## Crystals of two elements: net spin moment per atom, Fermi velocity and density of states near the Fermi level

Below you'll find net spin moment per atom, Fermi velocity and density of states near the Fermi level for 10 crystals of two elements. These are calculated values. I used Quantum ESPRESSO with AM05. Before these runs, the structures were relaxed with a different method, PBE. The mean atomic mass only depends on the formula. It isn't one of the calculated values.

```
crystal             mean atomic mass (u)  net moment per atom (μB)  mean Fermi velocity (×10⁵ m/s)  DOS within 0.2 eV of the Fermi level (states/eV per atom)
CrTe (NiAs type)                      90                     0.000                             3.0                                                       1.22
NiO (rock salt)                       37                     0.093                             4.0                                                       0.98
MnNi (R-3m)                           57                     0.240                             2.7                                                       1.71
MnB2 (P6/mmm)                         26                     0.602                             4.5                                                       0.35
Co3Ir (R-3m)                          92                     1.387                             2.9                                                       1.24
Co3Pd (R-3m)                          71                     1.398                             2.9                                                       1.14
Co3Rh (R-3m)                          70                     1.461                             3.0                                                       1.18
FeNi (CsCl type)                      57                     1.731                             2.3                                                       1.67
MnFe2 (Fmmm)                          56                     1.735                             2.8                                                       1.18
Fe3Pt (Cu3Au type)                    91                     2.153                             2.9                                                       1.10
```

Density of states near the Fermi level and Fermi velocity tend to go opposite ways. Where the density of states near the Fermi level is higher, the Fermi velocity is usually lower. The trend breaks for CrTe and Co3Pd. Their densities of states near the Fermi level are 1.22 states/eV per atom and 1.14 states/eV per atom, their Fermi velocities 3.0 ×10⁵ m/s and 2.9 ×10⁵ m/s. So CrTe has the higher density of states near the Fermi level but a higher Fermi velocity. Co3Rh does not follow the tendency either, compared with Fe3Pt. Its density of states near the Fermi level is higher, at 1.18 states/eV per atom against 1.10 states/eV per atom. Its Fermi velocity is higher, though, at 3.0 ×10⁵ m/s against 2.9 ×10⁵ m/s. The highest density of states near the Fermi level in the table belongs to MnNi (1.71 states/eV per atom). The lowest belongs to MnB2 (0.35 states/eV per atom).